**Log entry: formation energy, density, maximum zone-centre phonon frequency without LO shift and volume per atom of crystals that contain tellurium**

Here are formation energy, density, maximum zone-centre phonon frequency without LO shift and volume per atom for 10 crystals that contain tellurium. All values come from PET-OMat-S+D3(BJ) calculations run in UPET 0.3.1. Keep in mind that these calculations say nothing about whether every crystal here can actually be made. Some exist only on paper.

```json
[
  {"crystal": "LaAlTe3", "structure": "I-4m2", "formation energy (eV/atom)": -0.82, "density (g/cm³)": 5.03, "max. phonon at Γ, no LO shift (cm⁻¹)": 326.69, "volume per atom (Å³)": 36.3},
  {"crystal": "MoTeSe", "structure": "P6_3mc", "formation energy (eV/atom)": -0.46, "density (g/cm³)": 7.68, "max. phonon at Γ, no LO shift (cm⁻¹)": 325.36, "volume per atom (Å³)": 21.8},
  {"crystal": "Ga2TeSe", "structure": "P-3m1", "formation energy (eV/atom)": -0.41, "density (g/cm³)": 5.27, "max. phonon at Γ, no LO shift (cm⁻¹)": 286.05, "volume per atom (Å³)": 27.3},
  {"crystal": "Sc2BiSbTe2Se4", "structure": "Cm", "formation energy (eV/atom)": -0.94, "density (g/cm³)": 6.23, "max. phonon at Γ, no LO shift (cm⁻¹)": 246.03, "volume per atom (Å³)": 26.5},
  {"crystal": "GaIn3Te2Se2", "structure": "Cm", "formation energy (eV/atom)": -0.37, "density (g/cm³)": 5.48, "max. phonon at Γ, no LO shift (cm⁻¹)": 237.32, "volume per atom (Å³)": 31.3},
  {"crystal": "Bi6Te4Se3S2", "structure": "Cm", "formation energy (eV/atom)": -0.33, "density (g/cm³)": 7.60, "max. phonon at Γ, no LO shift (cm⁻¹)": 191.60, "volume per atom (Å³)": 30.1},
  {"crystal": "BiSb3Te3Se3", "structure": "R3m", "formation energy (eV/atom)": -0.21, "density (g/cm³)": 6.72, "max. phonon at Γ, no LO shift (cm⁻¹)": 188.31, "volume per atom (Å³)": 29.5},
  {"crystal": "Bi2Sb2Te3Se3", "structure": "Pm", "formation energy (eV/atom)": -0.23, "density (g/cm³)": 7.04, "max. phonon at Γ, no LO shift (cm⁻¹)": 170.83, "volume per atom (Å³)": 30.2},
  {"crystal": "Bi6TeSe5", "structure": "P3m1", "formation energy (eV/atom)": -0.30, "density (g/cm³)": 8.20, "max. phonon at Γ, no LO shift (cm⁻¹)": 166.49, "volume per atom (Å³)": 30.0},
  {"crystal": "In3Sb3Te8Se", "structure": "Cm", "formation energy (eV/atom)": -0.22, "density (g/cm³)": 6.68, "max. phonon at Γ, no LO shift (cm⁻¹)": 164.38, "volume per atom (Å³)": 30.0}
]
```

Of all crystals in the table, BiSb3Te3Se3 has the highest formation energy (-0.21 eV/atom) and Sc2BiSbTe2Se4 the lowest formation energy (-0.94 eV/atom). On the whole, crystals with a higher formation energy have a lower maximum zone-centre phonon frequency without LO shift, though not every pair follows this. MoTeSe and Sc2BiSbTe2Se4 don't fit this. The formation energy of MoTeSe is higher (-0.46 eV/atom vs. -0.94 eV/atom), but its maximum zone-centre phonon frequency without LO shift of 325.36 cm⁻¹ is higher than the 246.03 cm⁻¹ of Sc2BiSbTe2Se4. Same story for BiSb3Te3Se3 versus Bi6TeSe5. The formation energy of BiSb3Te3Se3 is higher, -0.21 eV/atom compared with -0.30 eV/atom, but its maximum zone-centre phonon frequency without LO shift is higher, at 188.31 cm⁻¹ against 166.49 cm⁻¹ for Bi6TeSe5.